Properties of crystals of three elements: net spin moments per atom

Listed here are net spin moments per atom for 9 crystals of three elements. The values were obtained from calculations with optB88-vdW in VASP. The geometries used here were obtained from an earlier relaxation with PBE. The mean atomic mass is derived from the chemical formula rather than from the calculations.

| crystal | structure | mean atomic mass (u) | net moment per atom (μB) |
|---|---|---|---|
| Co2Pt4Ge3 | Amm2 | 124.0 | 0.2 |
| CsTiBr3 | P6_3/mmc | 84.1 | 0.3 |
| Co6Ni5Rh | P3m1 | 62.5 | 1.1 |
| CsCoCl3 | P6_3/mmc | 59.6 | 0.6 |
| CsNiCl3 | P6_3/mmc | 59.6 | 0.4 |
| ZnCr2S4 | spinel | 42.5 | 0.9 |
| FeNiB | Fmmm | 41.8 | 0.6 |
| NaRuO2 | R-3m | 39.0 | 0.2 |
| CaTi4O8 | R-3m | 27.7 | 0.1 |

The largest net spin moment per atom in the table is found for Co6Ni5Rh (1.1 μB), the smallest for CaTi4O8 (0.1 μB). Within this set, the mean atomic mass and the net spin moment per atom vary without a clear connection. Averaged over the 3 crystals that contain nickel, the net spin moment per atom is 0.7 μB. The remaining crystals average 0.4 μB.